A computational survey of band gaps in crystals of two elements

This table collects Hartree–Fock results for the band gaps of 7 crystals of two elements. I performed the calculations with the unnamed code. Note on the mass column: these values follow from the formulas and were not computed.

| crystal | mean atomic mass (u) | band gap (eV) |
|---|---|---|
| AlSb (zinc blende) | 74.37 | 6.56 |
| InN (wurtzite) | 64.41 | 7.30 |
| Li2Se (antifluorite) | 30.95 | 9.54 |
| BaS3 (P-42_1m) | 58.38 | 8.96 |
| PtAs2 (pyrite) | 114.97 | 5.56 |
| MgH2 (rutile) | 8.77 | 12.00 |
| Be2C (antifluorite) | 10.01 | 7.83 |

In general, the band gap is smaller where the mean atomic mass is higher, although the trend is not strict. An exception: Li2Se has a higher mean atomic mass than Be2C (30.95 u against 10.01 u), yet its band gap of 9.54 eV is larger than the 7.83 eV of Be2C. In terms of band gap, MgH2 (12.00 eV) and PtAs2 (5.56 eV) mark the two ends of the set.